## Point defects in crystals that contain germanium: change in volume per atom and distance to the site's neighbours

The following table gives calculated values of change in volume per atom and distance to the site's neighbours for 14 point defects in crystals that contain germanium. All values were obtained with PBEsol in VASP 6.6.1.

| crystal | crystal structure | defect | change in volume (%) | mean distance to neighbours (Å) |
|---|---|---|---|---|
| ZrHfGe2S8 | P422 | 12.5% N | −6.106 | 1.8581 |
| GeTe | R3m | 25% Au, −1.6% biaxial strain in the (0001) plane | −3.007 | 2.9235 |
| SiGe2Pb | R3m | Sn-doped, cell of 28 atoms | −0.705 | 2.6036 |
| SiGe5Sn2 | P3m1 | 20% Ga | −0.675 | 2.5277 |
| Ni2Pt2Si3Ge | Pm | 25% Pd | −0.335 | 2.6328 |
| Si2Ge | P3m1 | As-doped, cell of 48 atoms | 0.214 | 2.4680 |
| Si5Ge | Imm2 | 20% As | 1.442 | 2.4197 |
| SiGe | P3m1 | Sb-doped, cell of 24 atoms | 1.737 | 2.5831 |
| Si3Ge4Sn | P-43m | Sb-doped, cell of 32 atoms | 2.291 | 2.6637 |
| ZnCu2GeSe4 | I-42m | Mg-doped, cell of 32 atoms | 2.559 | 2.5463 |
| Cu2HgGeS4 | I-42m | 10% Cd | 2.646 | 2.5177 |
| Si3Ge5Sn2 | R3m | Bi-doped, cell of 30 atoms | 3.035 | 2.7591 |
| ZnGeN2 | R3m | Bi-doped, cell of 28 atoms | 3.740 | 2.3054 |
| Mg2SiGeN4 | Pc | S-doped, cell of 32 atoms | 5.157 | 2.2793 |

The table offers no clear connection between the distance to the site's neighbours of a crystal and its change in volume per atom. At the extremes of the table are S-doped Mg2SiGeN4, whose change in volume per atom of 5.157 % is the largest change in volume per atom listed, and ZrHfGe2S8 with 12.5% N, whose change in volume per atom of −6.106 % is the smallest change in volume per atom.